## Computed effective hole mass, elastic constant C13 and effective electron mass in a set of crystals of space group I-42d

The table below lists effective hole mass, elastic constant C13 and effective electron mass for 8 crystals of space group I-42d, calculated with PBEsol in VASP.

```
crystal  hole mass (mₑ)  C13 (GPa)  electron mass (mₑ)
Si2GeC            0.840       91.0               0.233
AlAgS2            0.686       65.1               0.208
MgCdS2            0.499       53.4               0.208
NaGaTe2           0.358       19.8               0.186
MgSnN2            0.346      111.6               0.131
GaCuS2            0.331       72.2               0.129
CdSiP2            0.263       66.8               0.337
MgSnAs2           0.114       42.6               0.049
```

Of all entries, MgSnN2 has the highest elastic constant C13 (111.6 GPa) and NaGaTe2 the lowest (19.8 GPa). No clear connection between the elastic constant C13 and the effective electron mass is apparent in these data.